### Formation energy and lattice parameter c for a set of crystals of space group Pmm2 that contain selenium

The table below lists the formation energy and lattice parameter c of 7 crystals of space group Pmm2 that contain selenium, all calculated at the optB88-vdW level with CP2K.

```
crystal,formation energy (eV/atom),c (Å)
TiWMo2Se8,-0.699,5.879
TaW2MoSe8,-0.634,5.863
NbW3Se8,-0.613,5.860
TaNbMo2Se8,-0.740,5.940
ReMo3Se8,-0.513,5.804
TaNbWMoSe8,-0.715,5.932
TaNbW2Se8,-0.685,5.923
```

Taken as a whole, the table shows the formation energy decreasing as the lattice parameter c increases, albeit not in every case. Compare TaNbW2Se8 with TiWMo2Se8. With 5.923 Å against 5.879 Å, TaNbW2Se8 has a larger lattice parameter c, yet its formation energy of -0.685 eV/atom is higher than the -0.699 eV/atom of TiWMo2Se8.

For the other crystals the mean lattice parameter c is 5.848 Å, while for the 4 that contain tantalum it is 5.915 Å. At 5.940 Å, the lattice parameter c of TaNbMo2Se8 is the largest in the table, whereas that of ReMo3Se8, at 5.804 Å, is the smallest.